The table lists the maximum shift of a host atom and defect formation energy of 8 point defects in crystals that contain silicon, calculated with LDA in Quantum ESPRESSO 7.5.

| crystal | crystal structure | defect | max. shift of a host atom (Å) | defect formation energy (eV) |
|---|---|---|---|---|
| MoSiGe | I4mm | Ge-on-Mo antisite, cell of 27 atoms | 0.07 | 4.769 |
| Si7Ge3 | R3m | Cu interstitial, cell of 31 atoms | 0.07 | 1.343 |
| MnFeCoSi | F-43m | Co-on-Si antisite, cell of 32 atoms | 0.05 | 1.959 |
| Si5GeSn2 | Pm | Cu interstitial, cell of 33 atoms | 0.07 | 1.176 |
| SiC | P6_3mc | C vacancy (site 2 of 2), cell of 31 atoms | 0.09 | 3.963 |
| Si2GeN4 | R3m | Ge vacancy (4-fold site), cell of 27 atoms | 0.15 | 8.775 |
| WMo2Si6 | C222 | Mo-on-W antisite, cell of 36 atoms | 0.01 | -0.552 |
| NiSi2 | fluorite | Si interstitial, cell of 25 atoms | 0.32 | 4.282 |

- Where the maximum shift of a host atom is larger, the defect formation energy tends to be higher too.
- The Cu interstitial in Si5GeSn2 goes against this: its maximum shift of a host atom is larger than that of the Co-on-Si antisite in MnFeCoSi (0.07 Å against 0.05 Å), yet its defect formation energy is lower (1.176 eV against 1.959 eV).
- At the extremes of defect formation energy stand the Ge vacancy in Si2GeN4 with 8.775 eV and the Mo-on-W antisite in WMo2Si6 with -0.552 eV.

All defects are neutral. Energies refer to exchange of atoms with the pure elements.